Calculations with PBEsol in Quantum ESPRESSO gave the formation energy, maximum zone-centre phonon frequency without LO shift and lattice parameter a of 6 crystals with the rutile structure that contain oxygen, which are listed in the table.

| crystal | formation energy (eV/atom) | max. phonon at Γ, no LO shift (cm⁻¹) | a (Å) |
|---|---|---|---|
| SiO2 | -2.806 | 931.7 | 4.20 |
| Rb2O | -0.947 | 254.5 | 6.41 |
| ZrO2 | -3.477 | 768.9 | 4.85 |
| Li2O | -1.820 | 693.1 | 4.28 |
| K2O | -1.028 | 273.9 | 6.01 |
| Na2O | -1.175 | 347.4 | 5.23 |

Where the lattice parameter a was larger, the maximum zone-centre phonon frequency without LO shift was usually lower. An exception appeared between ZrO2 and Li2O. The lattice parameter a was 4.85 Å for ZrO2 and 4.28 Å for Li2O, but the maximum zone-centre phonon frequency without LO shift was 768.9 cm⁻¹ and 693.1 cm⁻¹, so the maximum zone-centre phonon frequency without LO shift of ZrO2 was higher. Down one group of the periodic table, the lattice parameter a rose steadily: Li2O 4.28 Å, Na2O 5.23 Å, K2O 6.01 Å, Rb2O 6.41 Å. Rb2O had the largest lattice parameter a, at 6.41 Å, and SiO2 the smallest, at 4.20 Å.